**Crystals of space group I-42d: band gap and effective electron mass**

For 11 crystals of space group I-42d, the band gap and effective electron mass were calculated with r2SCAN using GPAW, and the results are collected in the table below. The geometries used here are not relaxed with the same method as the properties. They come from an earlier relaxation with PBEsol. Mean atomic masses are included for reference. They are fixed by the composition and do not come from the calculations.

| crystal | mean atomic mass (u) | band gap (eV) | electron mass (mₑ) |
|---|---|---|---|
| LiGaS2 | 35.20 | 3.70 | 0.374 |
| InBN2 | 38.41 | 2.23 | 0.325 |
| ScInN2 | 46.95 | 2.27 | 0.462 |
| GaInN2 | 53.14 | 0.86 | 0.091 |
| LiGaSe2 | 58.65 | 2.74 | 0.279 |
| KGaSe2 | 66.69 | 2.34 | 0.314 |
| LiGaTe2 | 82.97 | 2.04 | 0.503 |
| GaAgSe2 | 83.88 | 0.77 | 0.091 |
| NaGaTe2 | 86.98 | 2.01 | 0.243 |
| GaCuTe2 | 97.12 | 0.79 | 0.076 |
| GaAgTe2 | 108.20 | 0.75 | 0.076 |

- The band gap and the effective electron mass broadly rise together: entries whose band gap is larger mostly have an effective electron mass that is larger too.
- LiGaSe2 and LiGaTe2 illustrate an exception: the band gap of LiGaSe2 (2.74 eV) is larger than that of LiGaTe2 (2.04 eV), but the effective electron mass of LiGaSe2 (0.279 mₑ) is smaller than that of LiGaTe2 (0.503 mₑ).
- The effective electron masses of LiGaTe2 and NaGaTe2, at 0.503 mₑ and 0.243 mₑ, are well apart, even though their band gaps are nearly equal at 2.04 eV and 2.01 eV.